This screening covered 13 cobalt vacancies. Their maximum shift of a host atom, defect formation energy and outward shift of the neighbours were computed with SevenNet-l3i5 in SevenNet and are collected in the table.

```
crystal     crystal structure                                                      defect  max. shift of a host atom (Å)  defect formation energy (eV)  mean outward shift of neighbours (Å)
Co3Sn2S2                 R-3m                                Co vacancy, cell of 27 atoms                            0.3                           0.3                                -0.252
CoGe                    P2_13                                Co vacancy, cell of 31 atoms                            0.1                           0.7                                -0.031
CoRuSi2                  P2_1                                Co vacancy, cell of 31 atoms                            0.1                           1.0                                -0.005
AlCo                CsCl type                                Co vacancy, cell of 31 atoms                            0.0                           1.0                                -0.031
Co2SiGe                  P2_1  Co vacancy (next to 6 Co, 3 Ge and 4 Si), cell of 31 atoms                            0.1                           1.0                                -0.035
Al9Co7                  Pm-3m                  Co vacancy (site 2 of 3), cell of 31 atoms                            0.1                           1.1                                -0.014
Al2CoAg                P4/mmm                                Co vacancy, cell of 31 atoms                            0.1                           1.2                                -0.037
Al4CoCu2Ir               Cmm2                                Co vacancy, cell of 31 atoms                            0.1                           1.2                                 0.028
FeCo                CsCl type                                Co vacancy, cell of 31 atoms                            0.2                           1.2                                -0.157
GaFe2Co3               P4/mmm        Co vacancy (next to 6 Co and 8 Fe), cell of 23 atoms                            0.1                           1.3                                -0.034
TaNbCo4                 F-43m                                Co vacancy, cell of 23 atoms                            0.1                           1.6                                -0.107
Co3NiSi8                Pm-3m                                Co vacancy, cell of 23 atoms                            0.1                           1.9                                -0.064
Co2NiSi6                P-3m1                                Co vacancy, cell of 35 atoms                            0.2                           1.9                                -0.081
```

The 4 crystals that contain silicon have a mean defect formation energy of 1.4 eV, compared with 1.1 eV for the rest. We see no consistent pattern linking outward shift of the neighbours to defect formation energy among these crystals.

The defects are neutral, and their energies are for atoms exchanged with the pure elements.